### Crystals that contain tin: maximum zone-centre phonon frequency without LO shift, minimum optical phonon frequency, net spin moment per atom and formation energy

The table lists maximum zone-centre phonon frequency without LO shift, minimum optical phonon frequency, net spin moment per atom and formation energy for 6 crystals that contain tin, calculated with PBEsol in VASP 6.6.1.

\begin{tabular}{lrrrrr}
\hline
crystal & structure & max. phonon at Γ, no LO shift (cm⁻¹) & min. optical phonon at Γ (cm⁻¹) & net moment per atom (μB) & formation energy (eV/atom) \\
\hline
Fe3Sn & Fm-3m & 253 & 175.62 & 1.5 & 0.043 \\
CoNiCuSn & F-43m & 229 & 158.92 & 0.1 & 0.030 \\
FeOs2Sn & Heusler & 216 & 136.74 & 1.0 & 0.401 \\
CrSnO4 & Cmmm & 757 & 120.60 & 0.3 & -1.798 \\
TaCo2Sn & Heusler & 202 & 116.02 & 0.4 & -0.176 \\
CrSn2 & P6\_422 & 190 & 44.38 & 0.8 & 0.337 \\
\hline
\end{tabular}

The net spin moment per atom and the formation energy largely follow each other: a larger net spin moment per atom usually comes with a higher formation energy. One exception is Fe3Sn compared with FeOs2Sn: its net spin moment per atom is larger (1.5 μB against 1.0 μB), but its formation energy is lower (0.043 eV/atom against 0.401 eV/atom). The largest net spin moment per atom is found for Fe3Sn and the smallest net spin moment per atom for CoNiCuSn, at 1.5 μB and 0.1 μB.